We computed the effective electron mass and band gap of 8 crystals of three elements at the WC level in Elk, and the table gathers the values. The crystal structures had been relaxed with PBEsol before these calculations. The mean atomic mass in the table is not a calculated quantity. It follows directly from the chemical formula. As is common with WC, the calculated band gaps tend to be smaller than those found in measurements.

| crystal | structure | mean atomic mass (u) | electron mass (mₑ) | band gap (eV) |
|---|---|---|---|---|
| AlIn3N4 | P-43m | 53.4 | 0.071 | 0.47 |
| Tl3AsS3 | R3m | 112.0 | 0.313 | 0.71 |
| AlB3N4 | P-43m | 14.4 | 0.404 | 3.49 |
| HfSiC2 | P6_3mc | 57.6 | 0.481 | 0.96 |
| BaSrF4 | P4/nmm | 50.2 | 0.509 | 6.82 |
| BaTiO3 | P4mm | 46.6 | 0.594 | 1.84 |
| HfNiSi | half-Heusler | 88.4 | 0.615 | 0.73 |
| HfNiGe | half-Heusler | 103.3 | 0.616 | 0.61 |

Broadly, where the mean atomic mass is higher, the band gap is smaller. The trend does not hold for Tl3AsS3 and AlIn3N4. Although the mean atomic mass of Tl3AsS3 is higher (112.0 u versus 53.4 u), its band gap (0.71 eV) is larger than that of AlIn3N4 (0.47 eV). The band gap ranges from 0.47 eV for AlIn3N4 to 6.82 eV for BaSrF4.